**Table of volume per atom, Debye temperature and shear modulus for crystals of four elements**

The volume per atom, Debye temperature and shear modulus of 9 crystals of four elements are given in the table. All of them were obtained from calculations with PET-MAD-S 1.6 in UPET.

```
crystal,structure,volume per atom (Å³),elastic Debye temperature (K),shear modulus (GPa)
Ti3Mo3C2N4,P3m1,10.13,758.68,172.43
GaCuSeS,P-4,20.19,304.93,31.26
Li2La2Si2Ge,Cmc2_1,21.38,347.65,39.94
CdHg2SnS4,Pmmm,21.61,214.07,23.20
AlGa3Sb2P2,P3m1,24.46,322.04,36.72
Ga3InSb2P2,Fmm2,25.67,287.07,33.35
Mg6TeSe3S2,Pm,26.17,273.91,18.01
Na2InBr2Cl,P3m1,28.05,189.82,10.59
NaLiGa2Te4,I-4,32.25,160.87,10.29
```

There is a tendency for a higher Debye temperature to go with a higher shear modulus. It is a tendency, not a strict rule. The tendency does not hold for GaCuSeS and Ga3InSb2P2. Although GaCuSeS has a higher Debye temperature (304.93 K against 287.07 K), its shear modulus (31.26 GPa) is lower than that of Ga3InSb2P2 (33.35 GPa). Of the crystals in the table, Ti3Mo3C2N4 has the highest shear modulus (172.43 GPa) and NaLiGa2Te4 the lowest shear modulus (10.29 GPa).